**Sheets that contain molybdenum compared by in-plane Young's modulus and mean nearest-neighbour distance**

Listed here are 15 sheets that contain molybdenum with their in-plane Young's modulus and mean nearest-neighbour distance, all calculated at the PET-OMAD-S level using UPET 0.3.1.

```
crystal    in-plane Young's modulus (N/m)  mean nearest-neighbour distance (Å)
MoS2                                115.2                                2.390
WMoS4                               122.5                                2.393
W2MoS6                              125.5                                2.396
Mo2SeS3                             113.7                                2.408
MoSeS                               111.9                                2.433
W2MoTe3S3                           112.3                                2.508
WMoSe4                              109.0                                2.517
W2MoSe6                             110.6                                2.520
WMoTe3S                              94.2                                2.570
ReMoTe4                              86.5                                2.685
MoTe2                                87.7                                2.713
WMoTe4                               87.9                                2.715
W2MoTe6                              87.9                                2.716
TiMoTe4                              45.4                                2.723
NbMoTe4                              52.8                                2.751
```

Crystals with a higher in-plane Young's modulus tend to have a smaller mean nearest-neighbour distance. One exception is W2MoTe6, whose in-plane Young's modulus of 87.9 N/m is higher than the 86.5 N/m of ReMoTe4, whilst its mean nearest-neighbour distance, 2.716 Å, is larger than 2.685 Å. W2MoS6 and MoS2 are a further exception: W2MoS6 has the higher in-plane Young's modulus (125.5 N/m against 115.2 N/m), yet its mean nearest-neighbour distance is larger (2.396 Å against 2.390 Å). The mean nearest-neighbour distance ranges from 2.390 Å for MoS2 to 2.751 Å for NbMoTe4.